### Films with (110) faces: surface energy, mean nearest-neighbour distance and minimum direct gap

We calculated surface energy, mean nearest-neighbour distance and minimum direct gap for 13 films with (110) faces. The method was r2SCAN. The program was the unnamed code. The results are listed below.

```
crystal	crystal structure	film	surface energy (J/m²)	mean nearest-neighbour distance (Å)	minimum direct gap (eV)
Cs2SiF6(110)	Fm-3m	6.3 Å	0.178	1.991	7.4
K2NaAlF6(110)	Fm-3m	8.6 Å	0.602	2.019	6.3
Li2SiO3(110)	Cmc2_1	13.7 Å	1.696	1.696	5.3
Y2Si2O7(110)	C2/m	10.8 Å	1.121	1.733	4.9
ThSiO4(110)	I4_1/amd	12.6 Å	1.255	1.755	4.8
LuVO4(110)	I4_1/amd	10.0 Å	0.960	1.790	3.1
Ba2YNbO6(110)	Fm-3m	12.0 Å	1.389	2.156	3.0
La2SeNF(110)	C2/m	15.1 Å	0.906	2.459	2.5
AlAgSe2(110)	I-42d	8.5 Å	0.422	2.412	2.3
GaN(110)	zinc blende	14.6 Å	2.024	1.918	2.0
GaAlSb2(110)	I-42d	4.3 Å	0.499	2.608	1.7
GaInP2(110)	Pmn2_1	7.1 Å	1.103	2.421	1.4
Sr2MgSb2(110)	Cmc2_1	9.2 Å	0.826	2.962	1.1
```

The mean nearest-neighbour distances mostly run against the minimum direct gaps. A crystal with a larger minimum direct gap usually has a smaller mean nearest-neighbour distance. Compare Cs2SiF6(110) with Y2Si2O7(110). The minimum direct gap of Cs2SiF6(110), 7.4 eV, is larger than the 4.9 eV of Y2Si2O7(110). The mean nearest-neighbour distance of Cs2SiF6(110), 1.991 Å, is larger than the 1.733 Å of Y2Si2O7(110). This goes against the tendency. The 4 crystals that contain silicon have a mean minimum direct gap of 5.6 eV. The others have a mean of 2.6 eV.